We calculate the minimum direct gap and ionisation energy of 8 films with (100) faces that contain oxygen with PBE+D3, using CP2K 2026.2, and collect the results below. We relax all structures with PBE before these calculations.

| crystal | crystal structure | film | minimum direct gap (eV) | ionisation energy (eV) |
|---|---|---|---|---|
| CuBiSeO(100) | P4/nmm | 4.0 Å | 0.48 | 3.99 |
| Mg5CdO6(100) | C2/m | 13.9 Å | 1.02 | 4.54 |
| MgSnO2(100) | P4/nmm | 9.3 Å | 1.07 | 4.93 |
| Na2BiSbO4(100) | C2 | 11.8 Å | 1.57 | 5.45 |
| MgZnO2(100) | Pmn2_1 | 5.0 Å | 2.21 | 5.76 |
| SnSiO4(100) | P-42_1m | 9.1 Å | 1.76 | 7.47 |
| SnCO4(100) | I-4 | 7.3 Å | 2.45 | 8.09 |
| GeO2(100) | Pbcn | 8.8 Å | 1.76 | 8.32 |

The minimum direct gap and the ionisation energy mostly increase together across the table. One exception is MgZnO2(100) compared with GeO2(100). Its minimum direct gap is larger (2.21 eV against 1.76 eV), while its ionisation energy is lower (5.76 eV against 8.32 eV). SnCO4(100) has the largest minimum direct gap in the table, at 2.45 eV, and CuBiSeO(100) the smallest, at 0.48 eV.